## Crystals of four elements: volume per atom, formation energy and net spin moment per atom

I ran rVV10 calculations in the unnamed plane-wave code for 14 crystals of four elements, and the table gives the resulting volume per atom, formation energy and net spin moment per atom. Unlike the other columns, the mean atomic mass is taken from the formula rather than from any calculation.

| crystal | structure | volume per atom (Å³) | formation energy (eV/atom) | mean atomic mass (u) | net moment per atom (μB) |
|---|---|---|---|---|---|
| CsLiCuF4 | P4/mmm | 16.03 | −2.317 | 39.91 | 0.14 |
| V3WTe4S4 | P3m1 | 21.86 | −0.503 | 81.28 | 0.23 |
| Cd2FeBr5Cl | P3m1 | 27.21 | −0.986 | 79.52 | 0.44 |
| VGe2AsS5 | P3m1 | 20.06 | −0.461 | 47.94 | 0.22 |
| ReWSeS3 | P3m1 | 19.15 | −0.526 | 90.87 | 0.05 |
| ZnCuSn2O4 | P4/nmm | 15.45 | −1.141 | 53.79 | 0.02 |
| CrCoCuS4 | P222 | 20.12 | −0.522 | 43.25 | 0.28 |
| Zr2MoSnTe8 | P2/m | 31.37 | −0.416 | 118.16 | 0.07 |
| ZrHf2VSe8 | P-3m1 | 24.62 | −1.096 | 94.24 | 0.09 |
| VW3Te4Se4 | P3m1 | 23.86 | −0.247 | 119.06 | 0.07 |
| TiAl2GaSb4 | P-4m2 | 30.98 | −0.032 | 82.32 | 0.12 |
| Cr3InCl4O4 | Pmm2 | 17.02 | −1.681 | 39.72 | 0.75 |
| V2Te2SeS | Cm | 22.83 | −0.515 | 78.02 | 0.28 |
| Sr2HfRuO6 | P4/mmm | 13.54 | −2.748 | 55.08 | 0.21 |

The highest formation energy in the table belongs to TiAl2GaSb4 (−0.032 eV/atom), and the lowest to Sr2HfRuO6 (−2.748 eV/atom). On the whole, the formation energy follows the volume per atom: where the volume per atom is larger, the formation energy is usually higher too. An exception is Cd2FeBr5Cl: its volume per atom (27.21 Å³) is larger than that of VGe2AsS5 (20.06 Å³), yet its formation energy (−0.986 eV/atom) is lower than that of VGe2AsS5 (−0.461 eV/atom). For the 3 crystals that contain oxygen, the formation energy averages −1.857 eV/atom. The remaining crystals average −0.693 eV/atom.